Below are calculated change in volume per atom and distance to the site's neighbours for 9 point defects in crystals that contain tin. The values come from r2SCAN+D3(BJ) calculations run in VASP 6.6.1.

```json
[
  {"crystal": "SnC", "crystal structure": "rock salt", "defect": "Ga-doped, cell of 32 atoms", "change in volume (%)": -1.5, "mean distance to neighbours (Å)": 2.334},
  {"crystal": "TiSnSe2S2", "crystal structure": "P3m1", "defect": "Cl-doped, cell of 24 atoms", "change in volume (%)": 0.7, "mean distance to neighbours (Å)": 2.731},
  {"crystal": "GeSnSe4", "crystal structure": "P2/m", "defect": "As-doped, cell of 24 atoms", "change in volume (%)": 4.4, "mean distance to neighbours (Å)": 2.581},
  {"crystal": "Ge11Sn5", "crystal structure": "P3m1", "defect": "20% Bi", "change in volume (%)": 2.6, "mean distance to neighbours (Å)": 2.781},
  {"crystal": "HfSnSe4", "crystal structure": "P-3m1", "defect": "16.7% Nb", "change in volume (%)": -0.4, "mean distance to neighbours (Å)": 2.610},
  {"crystal": "SnO", "crystal structure": "P4/nmm", "defect": "25% In", "change in volume (%)": -5.0, "mean distance to neighbours (Å)": 2.257},
  {"crystal": "HfSnS4", "crystal structure": "P3m1", "defect": "Sc-doped, cell of 24 atoms", "change in volume (%)": -1.6, "mean distance to neighbours (Å)": 2.565},
  {"crystal": "SnSeS", "crystal structure": "P3m1", "defect": "20% P", "change in volume (%)": -2.3, "mean distance to neighbours (Å)": 2.428},
  {"crystal": "MoSnS4", "crystal structure": "P-6m2", "defect": "25% Cl", "change in volume (%)": 3.1, "mean distance to neighbours (Å)": 2.792}
]
```

- The change in volume per atom ranges from -5.0 % for SnO with 25% In to 4.4 % for As-doped GeSnSe4.
- Where the distance to the site's neighbours is larger, the change in volume per atom is usually larger too.
- Cl-doped TiSnSe2S2 and As-doped GeSnSe4 do not follow this: Cl-doped TiSnSe2S2 has the larger distance to the site's neighbours (2.731 Å against 2.581 Å), but its change in volume per atom is smaller (0.7 % against 4.4 %).
- As-doped GeSnSe4 and Sc-doped HfSnS4 are close in distance to the site's neighbours, at 2.581 Å and 2.565 Å, yet their change in volume per atom differs markedly, 4.4 % for As-doped GeSnSe4 and -1.6 % for Sc-doped HfSnS4.